## Table of bulk modulus and mean nearest-neighbour distance for elemental crystals

Calculated bulk modulus and mean nearest-neighbour distance of 6 elemental crystals. Method PW91, program VASP.

| crystal | structure | bulk modulus (GPa) | mean nearest-neighbour distance (Å) |
|---|---|---|---|
| Ge | P6_3/mmc | 59.1 | 2.498 |
| Al | fcc | 74.9 | 2.862 |
| Si | R-3 | 80.5 | 2.367 |
| Si | diamond | 89.0 | 2.368 |
| V | bcc | 185.2 | 2.593 |
| Pt | fcc | 246.2 | 2.815 |

Pt tops the table in bulk modulus with 246.2 GPa, and Ge comes last with 59.1 GPa. Between bulk modulus and mean nearest-neighbour distance there is no clear trend in these data.